### Computed band gaps, crystals that contain zirconium

This table holds the band gaps of 9 crystals that contain zirconium, calculated with LDA in GPAW. I did not relax the structures with the method used for these numbers. They were relaxed with PBEsol first. The mean atomic mass in the table is not a calculated result. It follows from the formula.

\begin{tabular}{lrr}
\hline
crystal & band gap (eV) & mean atomic mass (u) \\
\hline
Zr2NbN3 (P-3m1) & 0.00 & 53 \\
ZrTi2SnO8 (Pmm2) & 2.31 & 36 \\
Zr3SiO8 (P-4m2) & 1.71 & 36 \\
Zr2TaC2N (P3m1) & 0.00 & 67 \\
Zr2HfTaO8 (P-4m2) & 0.00 & 56 \\
ScZr3Hf4Si4Ge4 (Cm) & 0.00 & 90 \\
ZrTi2Pb3O9 (P4mm) & 1.57 & 64 \\
Zr2SiGeO8 (P3) & 4.57 & 34 \\
SrZrO3 (cubic perovskite) & 3.09 & 45 \\
\hline
\end{tabular}

Among the entries, 6 crystals contain oxygen. Their mean band gap is 2.21 eV, while the others average 0.00 eV. On the whole, the mean atomic mass is lower where the band gap is larger. I note ZrTi2Pb3O9 against Zr2NbN3 as an exception: the band gap is 1.57 eV vs. 0.00 eV, so the band gap of ZrTi2Pb3O9 is larger, while its mean atomic mass, 64 u, is higher than the 53 u I get for Zr2NbN3.